## Crystals of space group R3m that contain arsenic compared by estimated Vickers hardness, lattice parameter a, bulk modulus and Debye temperature

The rows hold 11 crystals of space group R3m that contain arsenic. Their estimated Vickers hardness, lattice parameter a, bulk modulus and Debye temperature are calculated values, obtained with PET-MAD-S 1.6+D3(BJ) in UPET.

| crystal | estimated Vickers hardness (GPa) | a (Å) | bulk modulus (GPa) | elastic Debye temperature (K) |
|---|---|---|---|---|
| Al4GaAsP4 | 7.1 | 3.878 | 79.4 | 473.6 |
| Ga5SbAs2P2 | 6.1 | 3.984 | 66.9 | 332.1 |
| AlGa4As5 | 6.2 | 3.990 | 66.8 | 334.1 |
| Al2Ga2InAs5 | 5.5 | 4.051 | 65.4 | 318.1 |
| Al4SbAs3 | 5.4 | 4.077 | 64.9 | 347.6 |
| Ga3In2As4P | 5.2 | 4.083 | 63.2 | 292.8 |
| AlGa3In3As7 | 4.9 | 4.122 | 61.7 | 282.1 |
| AlIn4As5 | 4.1 | 4.229 | 60.7 | 249.7 |
| GaInAs2 | 4.7 | 4.141 | 60.2 | 270.2 |
| AlIn6As7 | 3.9 | 4.248 | 59.8 | 242.0 |
| AlGa3Sb3As | 4.9 | 4.233 | 56.9 | 276.0 |

- Sort the rows by bulk modulus, and the lattice parameter a mostly falls.
- AlIn4As5 breaks the tendency. With 60.7 GPa, its bulk modulus is higher than the 60.2 GPa of GaInAs2. Its lattice parameter a of 4.229 Å is larger than the 4.141 Å of GaInAs2.
- AlIn6As7 has the largest lattice parameter a in the table, 4.248 Å. Al4GaAsP4 has the smallest lattice parameter a, 3.878 Å.
- Averaged over the 3 crystals that contain phosphorus, the lattice parameter a is 3.982 Å. Over all other crystals it is 4.136 Å.